# A look at density of states near the Fermi level, substitution energy, distance to the site's neighbours and change in volume per atom in sulfur-doped crystals

The following table brings together 10 sulfur-doped crystals, with density of states near the Fermi level, substitution energy, distance to the site's neighbours and change in volume per atom for each, as calculated with PBEsol in the program VASP.

```
crystal    crystal structure                                                              defect  DOS within 0.4 eV of the Fermi level (states/eV per atom)  substitution energy (eV)  mean distance to neighbours (Å)  change in volume (%)
CdGeAsP                  R3m                                           S-doped, cell of 28 atoms                                                      0.348                      -1.2                            2.475                -0.486
Rb2SbCl6               Fm-3m                                           S-doped, cell of 36 atoms                                                      0.198                       1.7                            2.313                -0.397
Mn6Ni16P7              Fm-3m                                           S-doped, cell of 29 atoms                                                      0.478                       0.9                            2.184                -0.095
In3AsPN                 P3m1                                           S-doped, cell of 24 atoms                                                      0.122                      -0.8                            2.595                 0.371
HfTiN2                  Pmmm  S-doped, +0.5% biaxial strain in the (100) plane, cell of 32 atoms                                                      0.373                       2.2                            2.405                 1.505
Mn2B                  I4/mcm                                           S-doped, cell of 24 atoms                                                      1.066                       1.5                            2.202                 2.662
Hf4C3N                  Cmmm                                           S-doped, cell of 32 atoms                                                      0.200                       1.9                            2.446                 2.694
Zr4O                   Pm-3m                                           S-doped, cell of 35 atoms                                                      0.824                       3.0                            2.441                 3.076
ZrHfTiN3                Imm2                                           S-doped, cell of 30 atoms                                                      0.394                       2.3                            2.435                 3.308
In3As2N                 P3m1                                           S-doped, cell of 24 atoms                                                      0.122                      -2.6                            2.730                 4.764
```

The largest distance to the site's neighbours in the table belongs to S-doped In3As2N, at 2.730 Å, while S-doped Mn6Ni16P7 sits at the other end with 2.184 Å. The density of states near the Fermi level and the distance to the site's neighbours tend to pull in opposite directions: where the density of states near the Fermi level is higher, the distance to the site's neighbours is usually smaller. S-doped Zr4O and S-doped Rb2SbCl6 go against the tendency: S-doped Zr4O has the higher density of states near the Fermi level of the two (0.824 states/eV per atom against 0.198 states/eV per atom), while its distance to the site's neighbours is larger (2.441 Å against 2.313 Å). A mean distance to the site's neighbours of 2.600 Å for the 3 crystals that contain arsenic stands against 2.347 Å for all the others. These are neutral defects, and their energies are measured against the pure elements with which atoms are exchanged.